For 15 crystals of space group Cm, the minimum direct gaps were calculated with PBE0@PBE, using GPAW. The results are given in the following table. Structural relaxation had been carried out earlier with r2SCAN, not with the method of these calculations. Unlike the other columns, the mean atomic mass was not calculated but derived from the formula.

| crystal | mean atomic mass (u) | minimum direct gap (eV) |
|---|---|---|
| MgHg7O8 | 97 | 1.611 |
| AlIn4As4P | 82 | 1.450 |
| Cd5PbS6 | 80 | 3.182 |
| Ga3SbAs2 | 80 | 1.432 |
| Cd5SeS4 | 77 | 2.443 |
| BaMgI2F2 | 76 | 4.389 |
| Ga6SbAs3P2 | 69 | 1.519 |
| BaZr2PbO6 | 62 | 6.044 |
| CdZnS2 | 60 | 3.233 |
| BaMgBr2F2 | 60 | 6.186 |
| Al3Ga2In3P8 | 51 | 2.824 |
| BaMgCl2F2 | 45 | 7.353 |
| MgZn7O8 | 38 | 3.589 |
| Y2AlBN4 | 34 | 4.072 |
| KPH2SeO3 | 25 | 5.990 |

The minimum direct gap ranges from 1.432 eV for Ga3SbAs2 to 7.353 eV for BaMgCl2F2. As a tendency, the crystals whose minimum direct gap is larger show a lower mean atomic mass. Against the tendency, BaMgI2F2 shows a larger minimum direct gap than Al3Ga2In3P8 (4.389 eV against 2.824 eV) together with a higher mean atomic mass (76 u against 51 u). A nearly equal minimum direct gap (6.044 eV for BaZr2PbO6, 5.990 eV for KPH2SeO3) does not bring an equal mean atomic mass here: the values are 62 u and 25 u. Averaged over the 4 crystals that contain barium, the minimum direct gap is 5.993 eV, against 2.850 eV for the remaining crystals.